Density and mean nearest-neighbour distance of crystals that contain tin

We calculate the density and mean nearest-neighbour distance of 10 crystals that contain tin. We use PET-MAD-S 1.6+D3(BJ) and run the calculations in UPET 0.3.1. The table below shows the results. No calculation gives the mean atomic mass. We take it from the formula.

```
crystal             mean atomic mass (u)  density (g/cm³)  mean nearest-neighbour distance (Å)
Ba3Sn2As4 (P2_1/c)                   105            5.349                               2.8394
Zr2AuIrSn2 (R3m)                     135           10.323                               2.7006
Sn2SeS3 (C2/m)                        69            4.812                               2.5920
ZnSnAsP (Cc)                          72            5.117                               2.4233
SnPbO2 (P4/nmm)                       89            7.675                               2.2534
CdSnO2 (P4/nmm)                       66            6.859                               2.2131
Ca2CdSnF8 (P4mm)                      39            4.501                               2.2048
TiSiSn2O8 (P3m1)                      37            2.535                               1.7313
SnSiO4 (F-43m)                        35            2.639                               1.6540
Si2SnO6 (C222)                        30            3.112                               1.6436
```

The mean nearest-neighbour distance of Ba3Sn2As4 is 2.8394 Å. This is the largest value here. The smallest value belongs to Si2SnO6, at 1.6436 Å. As a rule, a higher mean atomic mass comes with a larger mean nearest-neighbour distance. The rule is a tendency, not a law. An exception is SnPbO2 against Sn2SeS3: SnPbO2 has the higher mean atomic mass of the two (89 u against 69 u), yet its mean nearest-neighbour distance of 2.2534 Å is smaller than that of Sn2SeS3 (2.5920 Å). Keep in mind that calculations of this kind cannot tell us whether every crystal here can be made. Some are only known on paper.